Take 12 crystals of space group P-6m2. Their Young's modulus, bulk modulus and mean nearest-neighbour distance, as listed below, were obtained from PBEsol calculations in VASP 6.6.1.

| crystal | Young's modulus (GPa) | bulk modulus (GPa) | mean nearest-neighbour distance (Å) |
|---|---|---|---|
| RbBa2PCl2 | 31.9 | 25 | 3.21 |
| Cs3BrCl2 | 15.0 | 14 | 3.48 |
| TiW2CN2 | 651.3 | 370 | 2.16 |
| NbVCN | 271.8 | 264 | 2.04 |
| ZrWC2 | 404.3 | 308 | 2.23 |
| TiNbAlC | 292.6 | 169 | 2.30 |
| KSn2AsBr2 | 35.0 | 32 | 3.07 |
| Lu2GaInO6 | 181.8 | 174 | 2.04 |
| TaMoC2 | 481.7 | 340 | 2.20 |
| Sc7Ti | 90.6 | 62 | 3.10 |
| Ni7Si4 | 191.1 | 207 | 2.29 |
| Pt3Ru5 | 284.7 | 319 | 2.64 |

Now compare the bulk modulus with the Young's modulus. Crystals whose bulk modulus is higher mostly have a higher Young's modulus too. This is a tendency, not a strict rule. Not every pair follows this. For NbVCN, the bulk modulus is 264 GPa, above the 169 GPa of TiNbAlC. But the Young's modulus of NbVCN is 271.8 GPa, which is lower than the 292.6 GPa of TiNbAlC. Now split the table. 5 crystals contain carbon. Their mean Young's modulus is 420.3 GPa. The others average 118.6 GPa. In the table, TiW2CN2 has the highest Young's modulus. That value is 651.3 GPa. At the other end sits Cs3BrCl2, with 15.0 GPa.